**Surface energy and minimum direct gap for a set of films that contain mercury**

The table lists the surface energy and minimum direct gap of 13 films that contain mercury, calculated with r2SCAN in GPAW 26.7.0.

\begin{tabular}{lrrrr}
\hline
crystal & crystal structure & film & surface energy (J/m²) & minimum direct gap (eV) \\
\hline
Zn5HgTe6(010) & Cm & 6.5 Å & 0.33 & 2.04 \\
MgHgSe2(11-20) & R3m & 4.3 Å & 0.31 & 2.35 \\
CdHgSeS(11-20) & R3m & 4.3 Å & 0.26 & 1.89 \\
ZnBeHgTe3(010) & Cm & 8.5 Å & 0.25 & 1.99 \\
MgBeHgS3(11-20) & P3m1 & 3.9 Å & 0.24 & 2.89 \\
ZnHgTeS(11-20) & P3m1 & 8.6 Å & 0.21 & 1.56 \\
ZnCdHgTe3(11-20) & P3m1 & 9.0 Å & 0.21 & 1.57 \\
ZnHgSe2(11-20) & P3m1 & 8.3 Å & 0.19 & 1.60 \\
HgCdTe2(110) & Pmc2\_1 & 11.9 Å & 0.18 & 1.13 \\
HgPbS2(11-20) & R3m & 4.1 Å & 0.16 & 2.33 \\
Hg3Te2Se(100) & I-4m2 & 4.5 Å & 0.14 & 1.29 \\
HgTe(10-10) & wurtzite & 12.0 Å & 0.13 & 0.69 \\
Cu2HgI4(101) & I-42m & 16.2 Å & 0.11 & 1.14 \\
\hline
\end{tabular}

On the whole, the minimum direct gap and the surface energy rise together: where the minimum direct gap is larger, the surface energy is mostly higher too. The trend does not hold everywhere. Compared with ZnHgTeS(11-20), HgPbS2(11-20) has a larger minimum direct gap (2.33 eV against 1.56 eV), but its surface energy is lower (0.16 J/m² against 0.21 J/m²). MgHgSe2(11-20) and HgPbS2(11-20) have nearly the same minimum direct gap (2.35 eV and 2.33 eV) but clearly different values of the surface energy: 0.31 J/m² and 0.16 J/m².